**Crystals that contain boron compared by density, formation energy, density of states near the Fermi level and volume per atom**

Each row is one of 9 crystals that contain boron, with its calculated density, formation energy, density of states near the Fermi level and volume per atom. The method was LDA, and the program was CP2K.

\begin{tabular}{lrrrrr}
\hline
crystal & structure & density (g/cm³) & formation energy (eV/atom) & DOS within 0.2 eV of the Fermi level (states/eV per atom) & volume per atom (Å³) \\
\hline
InBBi2 & R3m & 8.72 & 0.5785 & 0.5 & 25.89 \\
BSbP2 & P3m1 & 4.71 & 0.2195 & 0.4 & 17.13 \\
BSbP2 & P-3m1 & 4.79 & 0.0455 & 0.3 & 16.87 \\
InBSb2 & P3m1 & 6.17 & 0.4462 & 0.2 & 24.83 \\
ScB3N4 & Imm2 & 2.80 & -0.7542 & 0.2 & 9.89 \\
InBSb2 & R3m & 6.12 & 0.4378 & 0.2 & 25.06 \\
YB2C2 & P4/mbm & 4.61 & -0.5109 & 0.2 & 9.69 \\
AlBAs2 & C2/m & 4.43 & 0.0006 & 0.1 & 17.56 \\
Ga2BSb3 & P3m1 & 5.88 & 0.1687 & 0.0 & 24.25 \\
\hline
\end{tabular}

The largest volume per atom belongs to InBBi2 (25.89 Å³), and the smallest volume per atom to YB2C2 (9.69 Å³). Volume per atom and formation energy go together, as a rule. A larger volume per atom mostly comes with a higher formation energy. One exception is ScB3N4. Its volume per atom is larger than that of YB2C2, 9.89 Å³ against 9.69 Å³. Yet its formation energy is lower, -0.7542 eV/atom against -0.5109 eV/atom.